## Single layers and their minimum direct gap and ionisation energy

The table lists the minimum direct gap and ionisation energy of 6 single layers. We calculate all values with BLYP in Quantum ESPRESSO. For the geometry, we rely on a prior relaxation with PBEsol.

\begin{tabular}{lrr}
\hline
crystal & minimum direct gap (eV) & ionisation energy (eV) \\
\hline
PbBr2 & 3.22 & 6.74 \\
MoS2 & 1.80 & 5.69 \\
WS2 & 1.94 & 5.45 \\
Bi2Te2Se & 1.29 & 5.13 \\
Sc2Te2Se & 0.90 & 4.87 \\
Sb2Te2Se & 1.01 & 4.68 \\
\hline
\end{tabular}

Of all the crystals here, PbBr2 shows the highest ionisation energy, at 6.74 eV, while Sb2Te2Se shows the lowest ionisation energy, at 4.68 eV. As a rule, the table shows a larger minimum direct gap for crystals whose ionisation energy is higher.

MoS2 does not follow this trend. Its ionisation energy is higher than that of WS2 (5.69 eV against 5.45 eV), but its minimum direct gap is smaller (1.80 eV against 1.94 eV). Averaged over the 3 crystals that contain selenium, the ionisation energy is 4.89 eV. For the remaining crystals, the mean is 5.96 eV.